## Computed effective electron mass, effective hole mass and minimum direct gap: crystals that contain zirconium

The effective electron mass, effective hole mass and minimum direct gap shown here for 9 crystals that contain zirconium are calculated values. SIESTA was used, with optB88-vdW as the method. All structures had been relaxed beforehand, with PBEsol. The mean atomic mass column is obtained from the formula alone, not from the calculations.

```
crystal     structure  electron mass (mₑ)  hole mass (mₑ)  mean atomic mass (u)  minimum direct gap (eV)
Zr2HfSiO8       I-42m                1.45           2.012                    43                      4.4
Zr2HfTiO8       I-42m                2.98           1.583                    45                      3.6
ZrHf2Si3N8         P1                1.08           1.540                    46                      2.7
Zr3HfO8            P2                1.57           2.207                    48                      4.4
BaSrZr2O6        Amm2                0.59           1.317                    50                      3.5
Sr2ZrHfO6        I4/m                0.66           2.352                    54                      4.0
CaZr3Pb2O9       P4mm                0.46           0.871                    58                      3.2
ZrTi2Pb3O9       P4mm                0.84           0.518                    64                      2.1
ZrHf2Pb3O9       P4mm                0.33           0.596                    81                      2.7
```

Crystals with a larger effective hole mass tend to have a larger minimum direct gap as well. ZrHf2Si3N8 and CaZr3Pb2O9 go against this. Although the effective hole mass of ZrHf2Si3N8 (1.540 mₑ) is larger than that of CaZr3Pb2O9 (0.871 mₑ), a smaller minimum direct gap is obtained for ZrHf2Si3N8: 2.7 eV against 3.2 eV. The 3 crystals that contain lead have a mean minimum direct gap of 2.7 eV, the others one of 3.8 eV.